**Crystals of space group P4/mmm and their calculated minimum optical phonon frequency, volume per atom, maximum zone-centre phonon frequency without LO shift and formation energy**

Listed below are the minimum optical phonon frequency, volume per atom, maximum zone-centre phonon frequency without LO shift and formation energy of 6 crystals of space group P4/mmm, as calculated in VASP 6.6.1 with rVV10.

```
crystal,min. optical phonon at Γ (cm⁻¹),volume per atom (Å³),"max. phonon at Γ, no LO shift (cm⁻¹)",formation energy (eV/atom)
Mg3BN3,148,10.91,1713.52,-0.9646
Al4Ni3Rh,124,12.66,380.73,-0.7328
Al4Ni3Ru,152,12.63,404.68,-0.6759
CdPbSe2,26,27.55,118.17,-0.4806
CdSnSe2,40,26.34,117.01,-0.4656
CdGeSe2,-100,23.97,141.81,-0.3650
```

The highest formation energy in the table belongs to CdGeSe2, at -0.3650 eV/atom, while the lowest is that of Mg3BN3, at -0.9646 eV/atom. Crystals with a higher formation energy tend to have a lower maximum zone-centre phonon frequency without LO shift, although the relation is not strict. The tendency does not hold for Al4Ni3Ru and Al4Ni3Rh. The formation energy is -0.6759 eV/atom for Al4Ni3Ru and -0.7328 eV/atom for Al4Ni3Rh, but the maximum zone-centre phonon frequency without LO shift of Al4Ni3Ru, 404.68 cm⁻¹, is higher than the 380.73 cm⁻¹ of Al4Ni3Rh. The 3 crystals that contain selenium have a mean formation energy of -0.4371 eV/atom, against -0.7911 eV/atom for the remaining crystals.

In the table of phonon frequencies, negative values denote imaginary frequencies. Their presence indicates that the structure is not stable in this form.